## Crystals of the NiAs type compared by lattice parameter c and density of states near the Fermi level

The following table gathers the lattice parameter c and density of states near the Fermi level of 7 crystals of the NiAs type. All values come from calculations with PBE, carried out in GPAW.

```
crystal  c (Å)  DOS within 0.2 eV of the Fermi level (states/eV per atom)
AuSn     5.692                                                      0.336
TaC      5.559                                                      0.420
AgAs     5.596                                                      0.461
TiS      6.470                                                      0.621
NiTe     5.275                                                      0.633
FeTe     5.066                                                      0.996
CoSe     5.213                                                      1.009
```

On the whole, crystals with a larger lattice parameter c tend to have a lower density of states near the Fermi level, although the trend is not without exceptions. Looking closely, TiS and TaC do not fit the pattern. The lattice parameter c is 6.470 Å for TiS and 5.559 Å for TaC, while the density of states near the Fermi level is 0.621 states/eV per atom for TiS and 0.420 states/eV per atom for TaC, so the density of states near the Fermi level of TiS is higher. The density of states near the Fermi level is highest for CoSe, where it reaches 1.009 states/eV per atom, and lowest for AuSn, where it comes to 0.336 states/eV per atom.